## Calculated defect formation energy, maximum shift of a host atom and outward shift of the neighbours of point defects in crystals that contain antimony

We list below the defect formation energy, maximum shift of a host atom and outward shift of the neighbours of 7 point defects in crystals that contain antimony. None of these numbers is measured: all come from PET-MAD-S 1.6 calculations run in UPET.

| crystal | crystal structure | defect | defect formation energy (eV) | max. shift of a host atom (Å) | mean outward shift of neighbours (Å) |
|---|---|---|---|---|---|
| Ga6Bi5Sb | Pmm2 | Ga vacancy (site 4 of 4), cell of 23 atoms | 1.3 | 0.36 | -0.314 |
| ZnGeSb2 | I-42d | Zn vacancy, cell of 31 atoms | 1.5 | 0.27 | -0.264 |
| GaAlSb2 | Pm | Al vacancy (site 1 of 3), cell of 23 atoms | 2.7 | 0.27 | -0.218 |
| Sb4Te5Se | Cm | Sb vacancy (site 2 of 4), cell of 29 atoms | 1.2 | 0.26 | 0.057 |
| Mg4AlSb | R-3m | Sb vacancy, cell of 23 atoms | 3.0 | 0.23 | -0.165 |
| Sb2TeSe2 | – | Sb vacancy (next to 6 Se), sheet, cell of 34 atoms | 1.0 | 0.17 | 0.097 |
| Hf2CuSb3 | P-4m2 | Sb vacancy (8-fold site), cell of 23 atoms | 3.0 | 0.12 | 0.009 |

If we compare two crystals, the one with the larger outward shift of the neighbours will in most cases have the smaller maximum shift of a host atom. The Sb vacancy in Sb4Te5Se and the Sb vacancy in Mg4AlSb go against this. Although the Sb vacancy in Sb4Te5Se has the larger outward shift of the neighbours of the two (0.057 Å and -0.165 Å), its maximum shift of a host atom of 0.26 Å is larger than the 0.23 Å of the Sb vacancy in Mg4AlSb.